Listed below are 14 films that contain aluminium with their electron affinity, minimum direct gap and ionisation energy. All values were computed with PBE0@PBE using GPAW. Before the calculations reported here, each structure was relaxed using r2SCAN.

```
crystal          crystal structure    film  electron affinity (eV)  minimum direct gap (eV)  ionisation energy (eV)
Al4GaSb5(010)                 Imm2  10.9 Å                     3.6                     2.42                   5.428
Al2SbP(11-20)                  R3m  12.4 Å                     3.7                     2.34                   5.559
Al2SbAs(11-20)                 R3m  10.5 Å                     3.9                     2.30                   5.669
Al2InBP4(11-20)               P3m1   3.8 Å                     3.2                     2.69                   5.884
Al2GaAs3(11-20)               P3m1  10.1 Å                     3.9                     2.43                   5.972
Ga3AlAs4(11-20)               P3m1   8.0 Å                     3.2                     3.00                   5.987
Al2BAsP2(100)                 Imm2   9.2 Å                     4.0                     2.50                   6.310
Al4As3P(010)                    Cm   4.0 Å                     3.1                     3.67                   6.585
Al2InN3(110)                Cmc2_1  14.7 Å                     3.1                     3.57                   6.612
Ga3AlN4(010)                    Cm   4.7 Å                     3.3                     3.39                   6.716
AlGa4InN6(010)                  Cm   4.9 Å                     3.8                     3.13                   6.909
AlN(110)               zinc blende  12.4 Å                     2.2                     5.01                   6.970
Al2Si2O7(001)                 C2/c   8.8 Å                     1.2                     7.25                   8.391
Al2SiGeO7(010)                  Cm  11.8 Å                     3.2                     5.69                   8.817
```

The table shows a broad inverse relation between electron affinity and minimum direct gap: a larger electron affinity usually accompanies a smaller minimum direct gap. An exception is Al2BAsP2(100): its electron affinity is larger than that of Al2SbP(11-20) (4.0 eV against 3.7 eV), yet its minimum direct gap is larger (2.50 eV against 2.34 eV). Al2BAsP2(100) has the largest electron affinity in the table, 4.0 eV. The smallest is that of Al2Si2O7(001), 1.2 eV.